Mean nearest-neighbour distance, formation energy and density of states near the Fermi level for a set of crystals of two elements

Here we consider 14 crystals of two elements and report their mean nearest-neighbour distance, formation energy and density of states near the Fermi level, which were calculated at the PBE level with GPAW.

```json
[
  {"crystal": "NaW7", "structure": "P-4m2", "mean nearest-neighbour distance (Å)": 2.62, "formation energy (eV/atom)": 0.634, "DOS within 0.2 eV of the Fermi level (states/eV per atom)": 0.640},
  {"crystal": "Cu2Te", "structure": "antifluorite", "mean nearest-neighbour distance (Å)": 2.67, "formation energy (eV/atom)": 0.093, "DOS within 0.2 eV of the Fermi level (states/eV per atom)": 0.048},
  {"crystal": "FeRu", "structure": "CsCl type", "mean nearest-neighbour distance (Å)": 2.56, "formation energy (eV/atom)": 0.178, "DOS within 0.2 eV of the Fermi level (states/eV per atom)": 1.423},
  {"crystal": "GeC", "structure": "WC type", "mean nearest-neighbour distance (Å)": 2.25, "formation energy (eV/atom)": 1.535, "DOS within 0.2 eV of the Fermi level (states/eV per atom)": 0.389},
  {"crystal": "GaSn", "structure": "I-4m2", "mean nearest-neighbour distance (Å)": 2.88, "formation energy (eV/atom)": 0.068, "DOS within 0.2 eV of the Fermi level (states/eV per atom)": 0.528},
  {"crystal": "V3Ge", "structure": "Pm-3n", "mean nearest-neighbour distance (Å)": 2.46, "formation energy (eV/atom)": -0.333, "DOS within 0.2 eV of the Fermi level (states/eV per atom)": 1.499},
  {"crystal": "VO2", "structure": "P4_2/mnm", "mean nearest-neighbour distance (Å)": 1.93, "formation energy (eV/atom)": -2.293, "DOS within 0.2 eV of the Fermi level (states/eV per atom)": 0.508},
  {"crystal": "BaSi2", "structure": "R-3m", "mean nearest-neighbour distance (Å)": 2.80, "formation energy (eV/atom)": -0.228, "DOS within 0.2 eV of the Fermi level (states/eV per atom)": 0.426},
  {"crystal": "CuSe", "structure": "wurtzite", "mean nearest-neighbour distance (Å)": 2.38, "formation energy (eV/atom)": -0.114, "DOS within 0.2 eV of the Fermi level (states/eV per atom)": 0.805},
  {"crystal": "WPb2", "structure": "P6_222", "mean nearest-neighbour distance (Å)": 2.99, "formation energy (eV/atom)": 1.062, "DOS within 0.2 eV of the Fermi level (states/eV per atom)": 0.693},
  {"crystal": "Mg2Zn", "structure": "P-6m2", "mean nearest-neighbour distance (Å)": 2.92, "formation energy (eV/atom)": -0.001, "DOS within 0.2 eV of the Fermi level (states/eV per atom)": 0.371},
  {"crystal": "NiSb", "structure": "NiAs type", "mean nearest-neighbour distance (Å)": 2.60, "formation energy (eV/atom)": -0.268, "DOS within 0.2 eV of the Fermi level (states/eV per atom)": 0.545},
  {"crystal": "AlNi", "structure": "P4/mmm", "mean nearest-neighbour distance (Å)": 2.51, "formation energy (eV/atom)": -0.654, "DOS within 0.2 eV of the Fermi level (states/eV per atom)": 0.425},
  {"crystal": "V2Co", "structure": "antifluorite", "mean nearest-neighbour distance (Å)": 2.41, "formation energy (eV/atom)": 0.343, "DOS within 0.2 eV of the Fermi level (states/eV per atom)": 1.777}
]
```

Of all entries, WPb2 shows the largest mean nearest-neighbour distance and VO2 the smallest. Within this table, the mean nearest-neighbour distance and the formation energy show no clear relation to each other.